Results for crystals of space group Pmmm: minimum direct gaps

For 15 crystals of space group Pmmm, the minimum direct gaps were calculated in GPAW at the HSE06@PBE level and are listed in the table. The crystal structures were relaxed beforehand with r2SCAN. The column for mean atomic mass is taken from the formula of each crystal rather than calculated.

```
crystal     minimum direct gap (eV)  mean atomic mass (u)
Ca3SnSe4                        1.8                    69
CsPbI2Br                        2.9                   135
KZr2AlO6                        4.0                    34
CsGeI2Br                        2.4                   108
SrHfSnPbO6                      4.7                    69
NaLi3H4                         4.5                     6
HfSiSn2O8                       3.5                    48
SiGeSn2O8                       3.0                    39
Zr2HfSiO8                       3.6                    43
CsSnI2Br                        2.2                   117
Hf3GeO8                         3.4                    61
Zr3GeO8                         3.1                    40
Pb8Se5S3                        0.6                   134
Si3GeO8                         6.1                    24
W3MoO12                         2.0                    52
```

Of all entries, Si3GeO8 reaches the largest minimum direct gap with 6.1 eV, while Pb8Se5S3 stays at 0.6 eV, the smallest value listed. The mean atomic mass mostly runs against the minimum direct gap. A crystal whose minimum direct gap is larger usually has a lower mean atomic mass. SrHfSnPbO6 and SiGeSn2O8 break the pattern. SrHfSnPbO6 has the larger minimum direct gap, 4.7 eV to 3.0 eV, but its mean atomic mass is higher, 69 u to 39 u. The series CsGeI2Br 2.4 eV, CsSnI2Br 2.2 eV, CsPbI2Br 2.9 eV shows no steady trend in the minimum direct gap down the group.